For 8 crystals with the fcc structure, the Fermi velocity and lattice parameter a were computed at the TPSS level with VASP. The values are given in the table.

```
crystal  mean Fermi velocity (×10⁵ m/s)  a (Å)
Ni                                  3.0  3.474
Cr                                  3.3  3.582
Ru                                  6.8  3.786
Pd                                  2.9  3.905
Ti                                  3.5  4.080
Nb                                  5.1  4.196
In                                 14.5  4.704
Sn                                 14.6  4.771
```

The calculations placed Sn at the top of the range in lattice parameter a, with 4.771 Å, and Ni at the bottom, with 3.474 Å. Across the table, the lattice parameter a and the Fermi velocity mostly increased together. The comparison of Pd with Cr ran counter to this: a lattice parameter a of 3.905 Å against 3.582 Å came with a Fermi velocity of 2.9 ×10⁵ m/s against 3.3 ×10⁵ m/s, so the Fermi velocity of Pd was lower. Ti and Ru formed a further exception: the lattice parameter a of Ti was larger (4.080 Å against 3.786 Å), whereas its Fermi velocity was lower (3.5 ×10⁵ m/s against 6.8 ×10⁵ m/s).